## Crystals that contain zinc: effective electron mass, density and effective hole mass

For 14 crystals that contain zinc, the effective electron mass, density and effective hole mass given here were computed with r2SCAN, using the unnamed code. The mean atomic mass needs no calculation of this kind, since it is fixed by the formula of each crystal.

| crystal | structure | electron mass (mₑ) | density (g/cm³) | hole mass (mₑ) | mean atomic mass (u) |
|---|---|---|---|---|---|
| Zn5PbTe5S | P3m1 | 0.75 | 5.678 | 0.35 | 100.35 |
| Zn2TeSe | Cm | 0.12 | 5.483 | 0.25 | 84.33 |
| Zn3HgSeS3 | P3m1 | 0.14 | 5.432 | 0.41 | 71.49 |
| Zn4Cd8Te4Se5S3 | P1 | 0.12 | 5.389 | 0.32 | 90.09 |
| Zn6Te3Se2S | P3m1 | 0.15 | 5.323 | 0.32 | 80.42 |
| ZnIn2F4 | I4/mmm | 0.42 | 5.248 | 1.24 | 53.00 |
| MgZn2Cd2Te5 | R3m | 0.12 | 5.241 | 0.31 | 101.79 |
| ZnGa2Se4 | I-4 | 0.17 | 5.104 | 0.35 | 74.39 |
| ZnAg2SiSe2S2 | C2 | 0.18 | 4.943 | 1.03 | 66.41 |
| Zn2Sn2AsP3 | C2 | 0.08 | 4.788 | 0.18 | 67.00 |
| MgZn5Te3S3 | P31m | 0.18 | 4.666 | 0.35 | 69.18 |
| ZnCuAgGeS4 | I-4 | 0.16 | 4.553 | 0.38 | 54.71 |
| ZnSnP2 | I-42d | 0.10 | 4.519 | 0.18 | 61.51 |
| CaZnSi2O6 | C2/c | 0.42 | 3.854 | 2.41 | 25.76 |

The effective electron mass ranges from 0.08 mₑ for Zn2Sn2AsP3 to 0.75 mₑ for Zn5PbTe5S. As a rule, though with exceptions, a crystal whose effective hole mass is larger also has a larger effective electron mass. Not every pair follows it, however. For ZnAg2SiSe2S2 the effective hole mass is 1.03 mₑ and for Zn5PbTe5S it is 0.35 mₑ, so ZnAg2SiSe2S2 has the larger effective hole mass, but its effective electron mass of 0.18 mₑ is smaller than the 0.75 mₑ found for Zn5PbTe5S.